Below are 16 crystals of space group P3m1 with their volume per atom and isotopically pure lattice thermal conductivity at 300 K, all computed with PET-OMat-S using UPET.

```
crystal     volume per atom (Å³)  lattice thermal conductivity at 300 K, single isotopes (W/(m K))
Al5InSb6                    31.2                                                              13.4
BeCdSeS                     21.5                                                              11.9
ZnCd3Se4                    28.3                                                               4.4
Cd3Se2S                     28.6                                                               6.4
SiGe2C3                     11.6                                                             271.7
Al6SbP5                     22.2                                                              27.0
Al2Ga2AsP3                  21.5                                                              45.6
SrMg2AsP                    24.5                                                               5.0
GaIn3P4                     25.1                                                              34.5
Al5InN6                     11.5                                                              89.9
Ga8AsN7                     13.0                                                              40.8
GaAl3N4                     10.9                                                             141.4
Al3AsP2                     21.7                                                              47.3
Al4AsP3                     21.5                                                              44.0
Al2In2AsP3                  24.2                                                              29.5
MgCdHgTe3                   35.9                                                               2.0
```

No crystal in the table exceeds SiGe2C3 in isotopically pure lattice thermal conductivity at 300 K (271.7 W/(m K)), and none falls below MgCdHgTe3 (2.0 W/(m K)). Crystals with a higher isotopically pure lattice thermal conductivity at 300 K tend to have a smaller volume per atom. An exception: GaIn3P4 has a higher isotopically pure lattice thermal conductivity at 300 K than BeCdSeS (34.5 W/(m K) against 11.9 W/(m K)), yet its volume per atom is larger (25.1 Å³ against 21.5 Å³).